### Electronic permittivity and Debye temperature of crystals of space group P31m

PBEsol calculations in the unnamed code gave the electronic permittivity and Debye temperature listed here for 11 crystals of space group P31m. The mean atomic mass column is derived from the formula, not computed.

| crystal | electronic relative permittivity | elastic Debye temperature (K) | mean atomic mass (u) |
|---|---|---|---|
| Al2GaAg3S6 | 8.9 | 329 | 53 |
| Mg3SiGe2P3N3 | 7.8 | 469 | 32 |
| ZrTi2Zn3N6 | 11.0 | 482 | 39 |
| Mg3Si2GeP3N3 | 7.5 | 505 | 28 |
| Ga6PN5 | 7.1 | 567 | 43 |
| Si3Ge2PbC6 | 8.6 | 706 | 42 |
| Al6AsN5 | 5.9 | 741 | 26 |
| Al6PN5 | 5.6 | 810 | 22 |
| Al5GaN6 | 4.8 | 838 | 24 |
| B6AsN5 | 5.9 | 1410 | 17 |
| B6PN5 | 5.7 | 1628 | 14 |

On the whole, the mean atomic mass is lower where the Debye temperature is higher. Compare Ga6PN5 and Mg3SiGe2P3N3: the Debye temperature of Ga6PN5 is higher (567 K against 469 K), but its mean atomic mass is higher (43 u against 32 u).